The following table collects calculated mean nearest-neighbour distance and formation energy for 12 crystals that contain indium. We obtain them with PET-OMat-S in UPET.

```
crystal	structure	mean nearest-neighbour distance (Å)	formation energy (eV/atom)
GaIn2As2N	Imm2	2.29	-0.05
AlIn4Sb2N3	R3m	2.37	-0.12
Al3GaInP5	R3m	2.40	-0.49
Al3In2AsP4	Imm2	2.43	-0.45
GaIn2P3	I-4m2	2.49	-0.27
Ga5InSb5As	Pmm2	2.67	-0.14
Li4In2CoCu	R3m	2.67	-0.12
Al2GaInSb4	Cm	2.71	-0.13
In7Sb4P3	Imm2	2.72	-0.12
In2Au2PdSb	R3m	2.76	-0.16
InAu4Bi	R3	2.91	-0.08
Eu2InHg	Heusler	3.41	-0.53
```

We find no clear pattern between the mean nearest-neighbour distance and the formation energy in these crystals.